Each row of the table is one of 9 crystals that contain cadmium. The columns give the net spin moment per atom and volume per atom. All entries were obtained with WC in SIESTA.

```
crystal	net moment per atom (μB)	volume per atom (Å³)
In8CdFe (C222)	0.2	24.49
Mn2Cd2Te3Se (P3m1)	1.2	24.48
MnCd4S5 (R3m)	0.5	24.30
CdCuO2 (R3m)	0.0	13.49
Zn4CdCoO6 (R3)	0.3	12.26
Zn4CdCuO6 (R3)	0.1	12.23
Cd2Re2O7 (Fd-3m)	0.1	12.22
Mn3Cd2O8 (C2/m)	0.7	11.12
Mn2Cd2O7 (Fd-3m)	0.4	10.66
```

Sorting the crystals by net spin moment per atom does not put them in any clear order of volume per atom. The net spin moment per atom ranges from 0.0 μB for CdCuO2 to 1.2 μB for Mn2Cd2Te3Se. Split the table into the 4 crystals that contain manganese and the others. The mean net spin moment per atom is 0.7 μB in the first group. It is 0.1 μB in the second.